Crystals of space group R-3c and their lattice parameter c, effective electron mass and mean nearest-neighbour distance

We have now calculated the lattice parameter c, effective electron mass and mean nearest-neighbour distance for 8 crystals of space group R-3c, using MS2 in VASP, and the results are collected in the table. We did not calculate the mean atomic mass. It is simply worked out from the formula.

| crystal | c (Å) | electron mass (mₑ) | mean nearest-neighbour distance (Å) | mean atomic mass (u) |
|---|---|---|---|---|
| LaLuO3 | 14.3607 | 4.18 | 2.22 | 72.38 |
| In2O3 | 14.5880 | 0.16 | 2.14 | 55.53 |
| LaYO3 | 14.5790 | 1.12 | 2.25 | 55.16 |
| LaScO3 | 13.8790 | 1.16 | 2.15 | 46.37 |
| Al2O3 | 12.9737 | 0.38 | 1.86 | 20.39 |
| Ga2O3 | 13.4120 | 0.22 | 1.92 | 37.49 |
| Y2O3 | 15.0427 | 0.49 | 2.23 | 45.16 |
| Sc2O3 | 14.2546 | 1.72 | 2.08 | 27.58 |

None of the other crystals reaches the mean nearest-neighbour distance of LaYO3, which is 2.25 Å, and none goes below that of Al2O3, which is 1.86 Å. Where the mean nearest-neighbour distance is larger, the lattice parameter c is usually larger too.

The trend does not hold for LaLuO3 compared with In2O3. With 2.22 Å against 2.14 Å, LaLuO3 has the larger mean nearest-neighbour distance, but its lattice parameter c of 14.3607 Å is smaller than that of In2O3, which is 14.5880 Å. For Al2O3 1.86 Å, Ga2O3 1.92 Å, In2O3 2.14 Å, with one element swapped for the next one down the group, the mean nearest-neighbour distance increases step by step.